### Table of formation energy and volume per atom: crystals that contain germanium

Values: formation energy and volume per atom of 12 crystals that contain germanium, obtained from PBE calculations run in GPAW. Mean atomic mass comes from the formula, not from the calculations.

<table>
<tr><th>crystal</th><th>structure</th><th>mean atomic mass (u)</th><th>formation energy (eV/atom)</th><th>volume per atom (Å³)</th></tr>
<tr><td>SiGeO4</td><td>Pnc2</td><td>27</td><td>−1.998</td><td>8.8</td></tr>
<tr><td>Ti3GeO8</td><td>Cmmm</td><td>29</td><td>−2.628</td><td>10.5</td></tr>
<tr><td>Cd2SiGeO6</td><td>R3</td><td>42</td><td>−1.666</td><td>11.3</td></tr>
<tr><td>NaLiGe2</td><td>C2</td><td>44</td><td>−0.066</td><td>21.0</td></tr>
<tr><td>HfTiGe2O6</td><td>Pmm2</td><td>47</td><td>−2.210</td><td>13.6</td></tr>
<tr><td>TiSiGe</td><td>C2/c</td><td>50</td><td>−0.467</td><td>15.2</td></tr>
<tr><td>Si5Ge8Sn3</td><td>Cm</td><td>67</td><td>0.064</td><td>24.7</td></tr>
<tr><td>NbGe2</td><td>P6_222</td><td>79</td><td>−0.362</td><td>16.4</td></tr>
<tr><td>TiGeSn2Se8</td><td>P-4</td><td>82</td><td>−0.436</td><td>31.9</td></tr>
<tr><td>In2Ag3Ge2</td><td>C2/m</td><td>100</td><td>0.124</td><td>20.4</td></tr>
<tr><td>Ta4GeC3</td><td>P-43m</td><td>104</td><td>0.109</td><td>16.4</td></tr>
<tr><td>HfPd2PtGe2</td><td>P2/m</td><td>122</td><td>−0.483</td><td>16.6</td></tr>
</table>

Where the volume per atom is larger, the formation energy tends to be higher too. The trend fails for TiGeSn2Se8 against Ta4GeC3. With the larger volume per atom (31.9 Å³ against 16.4 Å³), TiGeSn2Se8 has the lower formation energy (−0.436 eV/atom against 0.109 eV/atom). Si5Ge8Sn3 is another exception: its volume per atom is larger than that of In2Ag3Ge2 (24.7 Å³ against 20.4 Å³), yet its formation energy of 0.064 eV/atom is lower than the 0.124 eV/atom of In2Ag3Ge2.